### Elastic constant C12, elastic constant C44 and Young's modulus of crystals of two elements

The table lists the elastic constant C12, elastic constant C44 and Young's modulus of 10 crystals of two elements. All values were calculated with CHGNet 0.3.0 in the chgnet package.

```
crystal           C12 (GPa)  C44 (GPa)  Young's modulus (GPa)
Al2O3 (R-3c)            158      101.3                    295
YAs (rock salt)          46        8.2                     40
CaZn5 (P6/mmm)           44       15.5                     47
FeNi (P4/mmm)            44       54.2                     79
WO3 (P4/nmm)            197       46.6                    207
Si3N4 (P6_3/m)          143       82.9                    239
TaC (rock salt)         225       49.4                    156
ScRu (CsCl type)        155       18.5                     64
CaPd5 (P6/mmm)           80       26.6                     81
LuMg (CsCl type)         54       23.9                     24
```

With 158 GPa and 155 GPa, the elastic constants C12 of Al2O3 and ScRu are close. Their Young's moduli of 295 GPa and 64 GPa are not. In most cases, a higher elastic constant C12 goes with a higher Young's modulus. LuMg runs against this tendency when compared with FeNi. Its elastic constant C12 is higher, with 54 GPa as opposed to 44 GPa. Its Young's modulus, however, is lower, with 24 GPa as opposed to 79 GPa. The comparison of TaC with Al2O3 gives a further counterexample. Although TaC has a higher elastic constant C12 than Al2O3 (225 GPa against 158 GPa), its Young's modulus is lower (156 GPa against 295 GPa).